For 10 crystals of two elements I have put together the mean nearest-neighbour distance, Fermi velocity and density of states near the Fermi level below. None of these numbers are measured. They come from optB88-vdW calculations run in VASP.

| crystal | mean nearest-neighbour distance (Å) | mean Fermi velocity (×10⁵ m/s) | DOS within 0.2 eV of the Fermi level (states/eV per atom) |
|---|---|---|---|
| AgPt2 (I4/mmm) | 2.7848 | 3.233 | 1.219 |
| SrMg3 (Fm-3m) | 3.3143 | 5.115 | 0.697 |
| Zr2Ag (I4/mmm) | 3.0259 | 4.053 | 0.644 |
| CaMg3 (Fm-3m) | 3.2174 | 6.214 | 0.604 |
| InSe (rock salt) | 2.9609 | 7.980 | 0.525 |
| CdTe (rock salt) | 3.0616 | 5.400 | 0.462 |
| Al3Cu (Cu3Au type) | 2.7811 | 12.497 | 0.350 |
| Sr2N (R-3m) | 2.6010 | 4.460 | 0.340 |
| MgB (P6_3/mmc) | 2.0673 | 10.077 | 0.247 |
| ZrC (rock salt) | 2.3567 | 5.578 | 0.152 |

SrMg3 has the largest mean nearest-neighbour distance in the table, at 3.3143 Å. The smallest mean nearest-neighbour distance belongs to MgB, at 2.0673 Å. On the whole, the density of states near the Fermi level goes up with the mean nearest-neighbour distance: where the mean nearest-neighbour distance is larger, the density of states near the Fermi level is mostly higher too. Compare CaMg3 with AgPt2: the mean nearest-neighbour distance is 3.2174 Å for CaMg3 and 2.7848 Å for AgPt2, so CaMg3 has the larger mean nearest-neighbour distance. Even so, its density of states near the Fermi level of 0.604 states/eV per atom is lower than the 1.219 states/eV per atom of AgPt2.